What follows are 12 films that contain silicon with their mean nearest-neighbour distance and surface energy. Every value comes from our own PBE calculations in the unnamed code.

\begin{tabular}{lrrrr}
\hline
crystal & crystal structure & film & mean nearest-neighbour distance (Å) & surface energy (J/m²) \\
\hline
Si9Pb(11-20) & R3m & 5.9 Å & 2.36 & 0.959 \\
TiPtSi2(010) & Pmc2\_1 & 4.7 Å & 2.47 & 1.226 \\
SiGeO4(001) & P2\_1/c & 9.4 Å & 1.74 & 1.345 \\
TaSi2(0001) & P6\_222 & 13.2 Å & 2.59 & 2.355 \\
TiSiGe(001) & C2/c & 8.7 Å & 2.53 & 1.668 \\
Si2Ge5C3(11-20) & R3m & 5.2 Å & 2.00 & 0.630 \\
Y2Si2O7(110) & C2/m & 16.3 Å & 1.75 & 0.913 \\
Si3Sn2Pb3(11-20) & P3m1 & 6.6 Å & 2.69 & 0.120 \\
WSiGe(010) & Pmmn & 8.1 Å & 2.61 & 1.830 \\
RuSi(001) & P2\_13 & 16.6 Å & 2.40 & 2.097 \\
SiGeN2O(100) & P2\_1 & 9.7 Å & 1.69 & 1.591 \\
WSi2(0001) & P6\_422 & 4.4 Å & 2.55 & 2.073 \\
\hline
\end{tabular}

In this table, the mean nearest-neighbour distance and the surface energy show no clear relation to each other.